### Calculated electron affinity, ionisation energy and minimum direct gap for films with (100) faces

The following data cover 7 films with (100) faces. For each, the table gives the electron affinity, ionisation energy and minimum direct gap, calculated with PBE0@PBE in GPAW. Before these calculations, the structures had been relaxed with another method, PBEsol.

| crystal | crystal structure | film | electron affinity (eV) | ionisation energy (eV) | minimum direct gap (eV) |
|---|---|---|---|---|---|
| MgSiN2(100) | Pna2_1 | 10.6 Å | 1.873 | 6.1 | 4.346 |
| GeO2(100) | P4_12_12 | 5.0 Å | 3.953 | 10.2 | 6.297 |
| LiGaS2(100) | Pna2_1 | 16.4 Å | 2.843 | 7.2 | 4.371 |
| Si3GeSn2(100) | I-4m2 | 4.1 Å, H-capped | 2.784 | 5.6 | 2.809 |
| ZrO2(100) | P4_2/nmc | 9.0 Å | 1.025 | 6.6 | 5.717 |
| ZnCd2SeS2(100) | I-4m2 | 6.1 Å | 3.388 | 6.6 | 3.229 |
| SrCaO4(100) | I422 | 9.7 Å | 0.682 | 5.5 | 4.780 |

As a rule, crystals with a larger electron affinity also have a higher ionisation energy, though the tendency is not strict. Si3GeSn2(100) and ZrO2(100) show an exception. The electron affinity is larger for Si3GeSn2(100) (2.784 eV, against 1.025 eV for ZrO2(100)), yet the ionisation energy of Si3GeSn2(100) is lower: 5.6 eV against 6.6 eV.